Selenium-doped crystals that contain bismuth: distance to the site's neighbours and gap between filled and empty levels

This table gives 9 selenium-doped crystals that contain bismuth with their distance to the site's neighbours and gap between filled and empty levels, calculated in the unnamed plane-wave code with r2SCAN.

| crystal | crystal structure | defect | mean distance to neighbours (Å) | gap between filled and empty levels (eV) |
|---|---|---|---|---|
| La3Au3Bi4 | I-43d | Se-doped, cell of 40 atoms | 2.9509 | 0.00 |
| NaBiS2 | R-3m | Se-doped, cell of 28 atoms | 2.9460 | 1.80 |
| AlInBiAs | R3m | Se-doped, cell of 28 atoms | 2.7397 | 0.00 |
| AlInBiP | Pm | Se-doped, cell of 32 atoms | 2.7137 | 0.00 |
| AlIn3BiAs3 | Amm2 | Se-doped, cell of 32 atoms | 2.7016 | 0.00 |
| AlCdBiTe | R3m | Se-doped, cell of 28 atoms | 2.6496 | 0.39 |
| TaBiO4 | P-1 | Se-doped, cell of 24 atoms | 2.5547 | 2.35 |
| Ti4Bi2O11 | C2/m | Se-doped, cell of 34 atoms | 2.5099 | 2.40 |
| Al4Bi2O9 | Pbam | Se-doped, cell of 30 atoms | 2.4621 | 2.41 |

Gap between filled and empty levels averages 2.39 eV over the 3 crystals that contain oxygen and 0.36 eV over the remaining ones. Distance to the site's neighbours tends to be smaller where gap between filled and empty levels is larger. Compare Se-doped NaBiS2 and Se-doped AlIn3BiAs3. Se-doped NaBiS2 has a larger gap between filled and empty levels (1.80 eV vs 0.00 eV), but its distance to the site's neighbours is larger: 2.9460 Å vs 2.7016 Å.